Calculated values only: formation energy, density and volume per atom of 10 crystals that contain aluminium, obtained with the unnamed code at the r2SCAN+SOC level. The column for mean atomic mass is taken from the formula of each crystal.

| crystal | structure | formation energy (eV/atom) | density (g/cm³) | volume per atom (Å³) | mean atomic mass (u) |
|---|---|---|---|---|---|
| GaAlP2 | P3m1 | −0.63 | 3.22 | 20.42 | 40 |
| Ti3Al3C5 | P6_3/mmc | −0.65 | 4.04 | 10.64 | 26 |
| Ti3AlC2 | P6_3/mmc | −0.93 | 4.25 | 12.67 | 32 |
| GaAlAs2 | P3m1 | −0.54 | 4.48 | 22.83 | 62 |
| Al2Cu | I4/mcm | −0.16 | 4.52 | 14.40 | 39 |
| AlSb3PN3 | P3m1 | 0.18 | 4.61 | 20.95 | 58 |
| Al7Pt | Fm-3m | −0.25 | 5.21 | 15.29 | 48 |
| AlIn3Se4 | Pm-3m | −0.47 | 5.91 | 24.15 | 86 |
| Nb4Al3 | P6/mmm | −0.34 | 6.40 | 16.76 | 65 |
| NbAl2Ru | I-4m2 | −0.41 | 6.80 | 15.15 | 62 |

The density ranges from 3.22 g/cm³ for GaAlP2 to 6.80 g/cm³ for NbAl2Ru. In general, mean atomic mass and density go up together here, with a few departures. Compare GaAlAs2 with Al7Pt. The mean atomic mass of GaAlAs2 is 62 u, that of Al7Pt 48 u, and yet the density of GaAlAs2 (4.48 g/cm³) is lower than that of Al7Pt (5.21 g/cm³). Why GaAlAs2 is less dense than Al7Pt despite heavier atoms: more room per atom. Each atom takes 22.83 Å³ in GaAlAs2 and 15.29 Å³ in Al7Pt. With density equal to mean atomic mass over volume per atom, this is the reason.